### Computed band gap and mean nearest-neighbour distance of sheets that contain silver

The data set covers 10 sheets that contain silver. For each crystal it gives band gap and mean nearest-neighbour distance, calculated with PBEsol using Quantum ESPRESSO.

\begin{tabular}{lrr}
\hline
crystal & band gap (eV) & mean nearest-neighbour distance (Å) \\
\hline
GaAgTeSe & 0.0 & 2.53 \\
AgI & 2.0 & 2.86 \\
AgBr & 1.8 & 2.73 \\
GaAgSeS & 0.0 & 2.42 \\
Ag2O & 0.0 & 2.28 \\
AgC12 & 0.0 & 1.56 \\
AgCl & 1.9 & 2.62 \\
NaAgBi2Cl8 & 1.6 & 2.70 \\
AgF2 & 0.0 & 2.08 \\
Ag2IBr & 1.6 & 2.75 \\
\hline
\end{tabular}

The mean nearest-neighbour distance ranges from 1.56 Å for AgC12 to 2.86 Å for AgI. A larger mean nearest-neighbour distance tends to go with a larger band gap. Ag2IBr and AgCl run against this tendency. The mean nearest-neighbour distance of Ag2IBr is larger, at 2.75 Å against 2.62 Å. Yet its band gap is smaller, at 1.6 eV against 1.9 eV.